This table reports calculated mean nearest-neighbour distance and elastic constant C44 for 9 crystals of two elements. The calculations used EAM in LAMMPS.

| crystal | mean nearest-neighbour distance (Å) | C44 (GPa) |
|---|---|---|
| Ag5Au4 (I4/mmm) | 2.8271 | 50.0 |
| Ta5Mo3 (R32) | 2.6608 | 102.9 |
| CuAu (P4/mmm) | 2.7080 | 60.4 |
| FePt5 (P-3m1) | 2.6657 | 58.2 |
| Ni2Cu7 (P-31m) | 2.5342 | 47.1 |
| W2Mo5 (R-3m) | 2.7252 | 138.9 |
| CoCu3 (R-3m) | 2.5337 | 44.6 |
| NiPd (NiAs type) | 2.6432 | 34.6 |
| AuPt (WC type) | 2.8110 | 33.3 |

No clear relation between elastic constant C44 and mean nearest-neighbour distance is apparent in this table. With 138.9 GPa, W2Mo5 shows the highest elastic constant C44 of the crystals listed, whereas AuPt shows the lowest elastic constant C44, 33.3 GPa.